Below are the maximum atomic spin moment, formation energy and volume per atom of 12 crystals of four elements. They were calculated, not measured. The method was vdW-DF, and the program was SIESTA 5.4.2. The column of mean atomic mass was not calculated. It is derived from each formula.

```
crystal     structure  max. spin moment of an atom (μB)  formation energy (eV/atom)  mean atomic mass (u)  volume per atom (Å³)
Sr2TiRuO6        I4/m                             1.308                      −2.794                  42.0                12.707
NbCrCN            R3m                             2.217                      −0.645                  42.7                10.460
Fe2BiSbO6          Cm                             3.981                      −1.412                  53.8                14.614
Sr2ZrRuO6        I4/m                             1.353                      −2.854                  46.4                13.742
Ti2BiSbO6          Cm                             0.668                      −2.244                  52.2                14.306
Li2Mn3SbO8       C2/m                             3.574                      −1.955                  30.6                11.703
Li2NbMn3O8       C2/m                             3.534                      −2.329                  28.5                11.469
Mn2BiSbO6          Cm                             3.763                      −1.642                  53.7                13.441
Sr2HfRuO6        I4/m                             1.345                      −2.880                  55.1                13.604
Sr2NbRuO6        I4/m                             0.738                      −2.726                  46.5                13.284
Li2TaMn3O8       C2/m                             3.558                      −2.386                  34.8                11.488
Li2VMn3O8        C2/m                             3.334                      −2.295                  25.5                10.576
```

No crystal in the table exceeds the volume per atom of Fe2BiSbO6, which is 14.614 Å³. None falls below that of NbCrCN, which is 10.460 Å³. Crystals with a higher mean atomic mass mostly have a larger volume per atom as well.

Compare NbCrCN with Li2Mn3SbO8. NbCrCN has the higher mean atomic mass of the two, 42.7 u against 30.6 u. Its volume per atom is still smaller, 10.460 Å³ against 11.703 Å³. This pair is an exception. A further counterexample is Mn2BiSbO6 compared with Sr2ZrRuO6. The mean atomic mass of Mn2BiSbO6 is 53.7 u. The mean atomic mass of Sr2ZrRuO6 is 46.4 u. Even so, the volume per atom of Mn2BiSbO6 is smaller: 13.441 Å³ for Mn2BiSbO6 against 13.742 Å³ for Sr2ZrRuO6. The series Sr2TiRuO6 12.707 Å³, Sr2ZrRuO6 13.742 Å³, Sr2HfRuO6 13.604 Å³ follows one group of the periodic table downward. The volume per atom shows no steady trend along it. Taken together, the 3 crystals that contain bismuth average 14.120 Å³ in volume per atom. The remaining crystals average 12.115 Å³.